Table of mean nearest-neighbour distance, density, formation energy and band gap for crystals of space group I-4m2

This table gives the mean nearest-neighbour distance, density, formation energy and band gap of 6 crystals of space group I-4m2 as calculated with rSCAN in VASP.

<table>
<tr><th>crystal</th><th>mean nearest-neighbour distance (Å)</th><th>density (g/cm³)</th><th>formation energy (eV/atom)</th><th>band gap (eV)</th></tr>
<tr><td>MgCd2Te2S</td><td>2.69</td><td>4.76</td><td>−0.77</td><td>1.6</td></tr>
<tr><td>Al3Sb2As</td><td>2.58</td><td>4.06</td><td>−0.36</td><td>1.3</td></tr>
<tr><td>AlIn2Sb2As</td><td>2.68</td><td>5.14</td><td>−0.28</td><td>0.4</td></tr>
<tr><td>In3Sb2As</td><td>2.76</td><td>5.56</td><td>−0.27</td><td>0.0</td></tr>
<tr><td>PbSb</td><td>3.21</td><td>8.75</td><td>0.04</td><td>0.0</td></tr>
<tr><td>GeSb2Se4</td><td>2.82</td><td>5.74</td><td>−0.15</td><td>0.0</td></tr>
</table>

In the density column, the top value is found for PbSb and the bottom value for Al3Sb2As, 8.75 g/cm³ and 4.06 g/cm³ respectively. The density and the formation energy move mostly in the same direction: a higher density usually goes with a higher formation energy. The tendency does not hold for MgCd2Te2S compared with Al3Sb2As. With 4.76 g/cm³ its density is higher than the 4.06 g/cm³ of Al3Sb2As, while its formation energy of −0.77 eV/atom is lower than −0.36 eV/atom.